For 11 crystals of space group C2 that contain germanium I calculated the band gaps with PBE, running the calculations in GPAW 26.7.0. The results are in the table that follows. All structures come from an earlier relaxation with r2SCAN. The mean atomic mass is given by the formula and does not depend on the calculations.

```
crystal	band gap (eV)	mean atomic mass (u)
Si3GeO8	4.980	23.7
SiGeO4	4.420	27.5
SiGe3O8	3.904	31.2
Si2GeSnO8	3.478	31.3
SiGe2SnO8	3.043	35.0
CdGe2SnO7	2.005	44.4
Zr2Ti2Si5Ge3	0.000	53.0
ZrTi3Si4Ge4	0.000	53.1
Ti3NbSi4Ge4	0.000	53.3
HfTi3Si4Ge4	0.000	60.4
Ti3TaSi4Ge4	0.000	60.6
```

A larger band gap usually goes with a lower mean atomic mass here. The mean band gap is 3.638 eV for the 6 crystals that contain oxygen and 0.000 eV for all other crystals here.